Calculation results for films that contain tin, density of states near the Fermi level and work function

The table lists the density of states near the Fermi level and work function of 7 films that contain tin. All values were calculated with PW91 in SIESTA 5.4.2. All structures had first been relaxed with PBE.

| crystal | crystal structure | film | DOS within 0.2 eV of the Fermi level (states/eV per atom) | work function (eV) |
|---|---|---|---|---|
| Cu2AuSn(100) | Ama2 | 8.9 Å | 0.293 | 4.6 |
| CuAgAu2Sn2(100) | Immm | 8.1 Å | 0.314 | 4.2 |
| CuAuSn2(010) | Imm2 | 5.3 Å | 0.623 | 4.2 |
| Ni3Sn2(001) | Pnma | 12.3 Å | 0.676 | 4.4 |
| Sc2Ni2Sn(100) | P4/mbm | 7.1 Å | 0.748 | 2.8 |
| Ni3Sn4(001) | C2/m | 5.1 Å | 0.821 | 4.2 |
| Ti3Sn(001) | Cmcm | 4.7 Å | 1.971 | 3.9 |

Cu2AuSn(100) has the largest work function in the table, at 4.6 eV. Sc2Ni2Sn(100) has the smallest, at 2.8 eV. Crystals with a higher density of states near the Fermi level mostly have a smaller work function. Ni3Sn2(001) is an exception. Its density of states near the Fermi level is higher than that of CuAgAu2Sn2(100), 0.676 states/eV per atom against 0.314 states/eV per atom. Yet its work function is larger, 4.4 eV against 4.2 eV. The mean work function is 4.3 eV for the 3 crystals that contain gold. It is 3.8 eV for the remaining ones.